## Crystals of three elements: minimum direct gap, mean nearest-neighbour distance and effective electron mass

I calculated the minimum direct gap, mean nearest-neighbour distance and effective electron mass of 12 crystals of three elements with PBEsol, using VASP, and put the results in the table below. I didn't compute the mean atomic mass. It is simply worked out from the formula.

| crystal | structure | minimum direct gap (eV) | mean atomic mass (u) | mean nearest-neighbour distance (Å) | electron mass (mₑ) |
|---|---|---|---|---|---|
| TiSiO4 | Ima2 | 3.74 | 23 | 1.6811 | 4.8 |
| Hf3Si3N8 | P31c | 2.51 | 52 | 1.8183 | 1.6 |
| Li2AuCl3 | P-3m1 | 1.86 | 53 | 2.5825 | 0.5 |
| YAlO3 | Cm | 3.65 | 33 | 1.8889 | 0.4 |
| In2B3N5 | Imm2 | 1.34 | 33 | 1.6903 | 0.4 |
| NaBiO2 | P4mm | 1.30 | 66 | 2.2373 | 0.3 |
| Si2GeN4 | Imma | 1.84 | 26 | 1.8267 | 0.3 |
| Al2GaN3 | Cmc2_1 | 3.37 | 28 | 1.8988 | 0.3 |
| Cd3Cu2P10 | R3m | 1.06 | 52 | 2.2739 | 0.2 |
| InAlN2 | Pca2_1 | 1.54 | 42 | 1.9539 | 0.2 |
| ZnHgS2 | Cm | 0.46 | 83 | 2.3967 | 0.1 |
| Al2InSb3 | Imm2 | 0.80 | 89 | 2.6899 | 0.1 |

In general, the mean nearest-neighbour distance and the mean atomic mass go up together here. Where the mean nearest-neighbour distance is larger, the mean atomic mass tends to be higher too. I'd point to Al2GaN3 and Hf3Si3N8 as one exception. The mean nearest-neighbour distance is 1.8988 Å for Al2GaN3 and 1.8183 Å for Hf3Si3N8, while the mean atomic mass is 28 u for Al2GaN3 and 52 u for Hf3Si3N8, so the mean atomic mass of Al2GaN3 is lower despite its larger mean nearest-neighbour distance. Al2InSb3 has the largest mean nearest-neighbour distance in the table at 2.6899 Å, and TiSiO4 has the smallest mean nearest-neighbour distance at 1.6811 Å.